Calculated volume per atom and density of crystals that contain indium

The following table holds results for 13 crystals that contain indium, namely their volume per atom and density. These were computed with PET-OMAD-S in UPET. The mean atomic mass follows from the formula of each crystal, so it is known before any calculation is run.

```
crystal       structure  volume per atom (Å³)  density (g/cm³)  mean atomic mass (u)
InAlN2             C2/m                 10.62             6.64                  42.5
AlGa4InP6          P3m1                 21.03             3.99                  50.5
AlGa4InP6            Cm                 21.00             4.00                  50.5
In2GeTe2S2        I-4m2                 25.84             5.71                  88.8
Sr2VInO6          Fm-3m                 12.51             5.80                  43.7
Cs2InCuCl6        P-3m1                 27.60             3.95                  65.7
In6BiSb5          P-4m2                 35.08             5.94                 125.6
LiInCuS3           Imm2                 18.34             4.25                  46.9
AlGa6InN8         P-42m                 11.73             5.95                  42.0
AlGa2InSb4          R3m                 30.13             5.29                  96.0
InOF               R-3m                 11.87             6.98                  49.9
Y2Sc3Al3InN9       P31m                 11.01             5.32                  35.3
InPN2              P3m1                 14.03             5.14                  43.5
```

The mean atomic mass mostly follows the volume per atom, so that a larger volume per atom tends to come with a higher mean atomic mass. One exception is InPN2 compared with InOF: its volume per atom is larger, 14.03 Å³ against 11.87 Å³, but its mean atomic mass of 43.5 u is lower than the 49.9 u of InOF.